### Table of Young's modulus and Debye temperature for a set of crystals that contain scandium

We ran MACE-MPA-0 calculations in MACE for 12 crystals that contain scandium. The table gives the resulting Young's modulus and Debye temperature for each of them.

| crystal | structure | Young's modulus (GPa) | elastic Debye temperature (K) |
|---|---|---|---|
| ScAl3O6 | P-3m1 | 259.31 | 807 |
| Mg2ScAl3O8 | R-3m | 225.89 | 768 |
| LaScAl2O6 | P4/mmm | 266.35 | 672 |
| LaScAlGaO6 | R3 | 217.72 | 577 |
| ScInO3 | Pna2_1 | 192.62 | 522 |
| Sc4ZnCdO8 | F-43m | 153.51 | 512 |
| KScSn2O6 | Amm2 | 154.94 | 480 |
| ScFe2BiO6 | R3 | 143.12 | 426 |
| ScAlIn4N6 | Cm | 140.09 | 414 |
| ScGaBi2O6 | R-3 | 140.99 | 374 |
| ScInBi2O6 | R3 | 97.06 | 300 |
| Sc2PtIr | P4/mmm | 129.57 | 264 |

- Among these crystals, LaScAl2O6 has the highest Young's modulus, at 266.35 GPa, while ScInBi2O6 has the lowest Young's modulus, at 97.06 GPa.
- The Young's modulus and the Debye temperature follow each other fairly well. A higher Young's modulus usually means a higher Debye temperature.
- Not every crystal fits, though. LaScAl2O6 has a Young's modulus of 266.35 GPa against 259.31 GPa for ScAl3O6, but its Debye temperature, at 672 K, is lower than the 807 K of ScAl3O6.
- Of all the crystals, 5 contain aluminium. Their mean Young's modulus is 221.87 GPa, against 144.54 GPa for the remaining ones.